### Calculated band gap, effective hole mass and effective electron mass of crystals of space group Cm

For 12 crystals of space group Cm, the band gap, effective hole mass and effective electron mass were calculated with GLLB-SC using GPAW 26.7.0, and the results are collected in the table below. The geometries used here were obtained from an earlier relaxation with r2SCAN. The calculations do not produce the mean atomic mass, which is determined by the formula of each crystal.

| crystal | band gap (eV) | hole mass (mₑ) | electron mass (mₑ) | mean atomic mass (u) |
|---|---|---|---|---|
| Hf2Pt2SeS7 | 1.1 | 0.727 | 0.424 | 88 |
| HgPb3Se2S2 | 1.0 | 0.502 | 0.345 | 131 |
| Mg3ZnCd2Se3S3 | 3.2 | 0.517 | 0.212 | 58 |
| Al5GaSb6 | 1.5 | 0.184 | 0.142 | 78 |
| Si10GeSn | 0.8 | 0.227 | 0.269 | 39 |
| CdHgS2 | 1.1 | 0.265 | 0.096 | 94 |
| ZnCd5SeS5 | 2.2 | 0.463 | 0.159 | 72 |
| Y2Sc3Al3N8 | 2.4 | 0.851 | 0.556 | 32 |
| Zn4SeS3 | 3.1 | 0.402 | 0.178 | 55 |
| Cd5SeS4 | 2.0 | 0.405 | 0.149 | 77 |
| ZnCdHgTe3 | 0.7 | 0.113 | 0.046 | 127 |
| Mg2ZnCdSeS3 | 3.8 | 0.618 | 0.235 | 50 |

- As a rule, though not in every case, the effective hole mass is larger where the effective electron mass is larger.
- For Si10GeSn and ZnCd5SeS5 the pattern is reversed: Si10GeSn has the larger effective electron mass (0.269 mₑ vs 0.159 mₑ) but the smaller effective hole mass (0.227 mₑ vs 0.463 mₑ).
- The comparison of HgPb3Se2S2 with Mg2ZnCdSeS3 also runs counter to the trend. With 0.345 mₑ, HgPb3Se2S2 has the larger effective electron mass (the value for Mg2ZnCdSeS3 is 0.235 mₑ), but its effective hole mass of 0.502 mₑ is smaller than the 0.618 mₑ obtained for Mg2ZnCdSeS3.
- The 6 crystals that contain cadmium have a mean effective electron mass of 0.149 mₑ, compared with 0.319 mₑ for the rest.
- Of the crystals listed, Y2Sc3Al3N8 has the largest effective electron mass (0.556 mₑ) and ZnCdHgTe3 the smallest (0.046 mₑ).